The surface energy, work function and mean nearest-neighbour distance of films with (10-10) faces

The surface energy, work function and mean nearest-neighbour distance of 10 films with (10-10) faces are listed below. They were computed with GPAW, using PBE.

```
crystal         crystal structure    film  surface energy (J/m²)  work function (eV)  mean nearest-neighbour distance (Å)
TiTa2C3(10-10)              P-3m1  10.9 Å                   3.73                 4.3                                2.090
NbVC2(10-10)                 R-3m   5.3 Å                   3.10                 4.2                                1.973
RbC8(10-10)                P6/mmm  12.9 Å                   2.37                 2.8                                1.625
TaN(10-10)              NiAs type   5.1 Å                   2.07                 4.4                                2.142
Sc(10-10)                     hcp  11.5 Å                   1.20                 3.5                                3.150
NaNbS2(10-10)            P6_3/mmc  11.8 Å                   1.19                 4.1                                2.550
CuAuGe2(10-10)              P-3m1   6.9 Å                   0.60                 4.3                                2.496
NiPdBi2(10-10)              P-3m1   3.7 Å                   0.56                 4.6                                2.695
GaSe(10-10)             NiAs type  16.3 Å                   0.28                 4.8                                2.724
InTe(10-10)             NiAs type  15.0 Å                   0.23                 4.6                                3.093
```

Most crystals with a larger mean nearest-neighbour distance have a lower surface energy. The rule is not strict. Compare Sc(10-10) with NiPdBi2(10-10). The mean nearest-neighbour distance is larger for Sc(10-10) (3.150 Å) than for NiPdBi2(10-10) (2.695 Å). Still, the surface energy of Sc(10-10) is higher, at 1.20 J/m² against 0.56 J/m². The surface energy ranges from 0.23 J/m² for InTe(10-10) to 3.73 J/m² for TiTa2C3(10-10).